# Results for crystals that contain cadmium, effective electron mass and band gap

Below are the effective electron mass and band gap for 12 crystals that contain cadmium, calculated with WC as implemented in GPAW. Before these calculations, all structures had been relaxed with PBEsol.

```
crystal              electron mass (mₑ)  band gap (eV)
ZnCd2HgTe4 (Cm)                   0.032          0.314
Cd4Te2SeS (Pmm2)                  0.050          0.382
Zn3Cd3SeS5 (P3m1)                 0.122          1.108
Cd3Cu2P10 (R3m)                   0.225          0.844
NaCdHBr2 (Pmmm)                   0.375          1.446
ZnBe2Cd3Se6 (P1)                  0.118          1.226
ZnGa4CdO8 (F-43m)                 0.211          1.983
Cd2SeS (R3m)                      0.071          0.558
ZnCd2Te3 (C2)                     0.062          0.764
ZnCd2Te2Se (I-4m2)                0.057          0.572
Zn2Cd4Te3S3 (C2)                  0.075          0.536
Mg2Cd2Te2SeS (Pmm2)               0.138          1.091
```

NaCdHBr2 has the largest effective electron mass in the table at 0.375 mₑ, while ZnCd2HgTe4 has the smallest at 0.032 mₑ. There is a general tendency for the band gap to be larger where the effective electron mass is larger, with some exceptions. One pair that goes against the trend is Cd3Cu2P10 and ZnBe2Cd3Se6. The effective electron mass is 0.225 mₑ for Cd3Cu2P10 and 0.118 mₑ for ZnBe2Cd3Se6, while the band gap is 0.844 eV and 1.226 eV, so the band gap of Cd3Cu2P10 is smaller despite its larger effective electron mass. The mean effective electron mass is 0.069 mₑ over the 6 crystals that contain tellurium and 0.187 mₑ over the others.